# Lattice parameter a and lattice parameter b for a set of crystals of space group Cmmm that contain fluorine

For 8 crystals of space group Cmmm that contain fluorine, the table gives the lattice parameter a and lattice parameter b. These are calculated values, obtained with r2SCAN in the unnamed code.

\begin{tabular}{lrr}
\hline
crystal & a (Å) & b (Å) \\
\hline
FeNiF4 & 6.5895 & 6.638 \\
AgBiF4 & 7.4748 & 7.724 \\
Mo2P3F3 & 8.6148 & 9.359 \\
KBiF4 & 7.9535 & 8.129 \\
InBiF4 & 8.2355 & 8.338 \\
CuBiF4 & 6.5819 & 7.150 \\
MgFeF4 & 6.5808 & 6.636 \\
AuBiF4 & 7.3704 & 8.306 \\
\hline
\end{tabular}

By and large, the lattice parameter b and the lattice parameter a rise together here: where the lattice parameter b is larger, the lattice parameter a is usually larger too. There are exceptions, CuBiF4 among them. Its lattice parameter b (7.150 Å) is larger than that of FeNiF4 (6.638 Å), while its lattice parameter a (6.5819 Å) is smaller than that of FeNiF4 (6.5895 Å).